The density and volume per atom of crystals of two elements

Calculations with PBE+D4 in VASP 6.6.1 provided the density and volume per atom of 14 crystals of two elements, which are listed in the table below. The mean atomic mass requires no calculation, since it is determined by the formula alone.

| crystal | mean atomic mass (u) | density (g/cm³) | volume per atom (Å³) |
|---|---|---|---|
| HfB2 (P6/mmm) | 66.7 | 11.4 | 9.7 |
| TaN (rock salt) | 97.5 | 15.2 | 10.6 |
| HfN (rock salt) | 96.2 | 13.9 | 11.5 |
| TaN (P6/mmm) | 97.5 | 14.1 | 11.5 |
| WSi2 (P6_222) | 80.0 | 10.0 | 13.2 |
| Ta2N (CdI2 type) | 125.3 | 15.5 | 13.4 |
| TaS (WC type) | 106.5 | 11.6 | 15.2 |
| LaRu2 (cubic Laves) | 113.7 | 10.1 | 18.6 |
| Ta2S (P4/mmm) | 131.3 | 11.3 | 19.4 |
| NbTe (CsCl type) | 110.3 | 9.4 | 19.5 |
| ZrS2 (CdI2 type) | 51.8 | 3.9 | 22.3 |
| Na2S (antifluorite) | 26.0 | 1.9 | 23.1 |
| PbS (Cmcm) | 119.6 | 7.8 | 25.5 |
| KCl (zinc blende) | 37.3 | 1.4 | 43.1 |

The largest volume per atom in the table belongs to KCl (43.1 Å³), the smallest to HfB2 (9.7 Å³). The table shows a tendency for the volume per atom to be smaller in crystals whose density is higher. The comparison of Ta2N with HfB2 departs from the trend: the density is 15.5 g/cm³ for Ta2N and 11.4 g/cm³ for HfB2, but the volume per atom is 13.4 Å³ and 9.7 Å³, so Ta2N has the larger value. The greater density of Ta2N relative to HfB2 comes from the mean atomic mass alone: 125.3 u for Ta2N and 66.7 u for HfB2. This outweighs the larger volume per atom of Ta2N.